Calculations with SIESTA at the PBE level yielded the band gaps reported below for 6 crystals of space group Pn-3m that contain oxygen. The column of mean atomic masses is derived from the formulas and is not a result of the calculations.

```
crystal	band gap (eV)	mean atomic mass (u)
In2O	0.000	82
Zr2HO3	0.000	39
Ag2O	0.000	77
Cu2O	0.414	48
Na2O	0.636	21
Li2O	2.583	10
```

In general, a larger band gap goes along with a lower mean atomic mass in this set. This trend does not hold for every pair, however. Of Cu2O and Zr2HO3, Cu2O has the larger band gap (0.414 eV against 0.000 eV), yet its mean atomic mass (48 u) is higher than that of Zr2HO3 (39 u).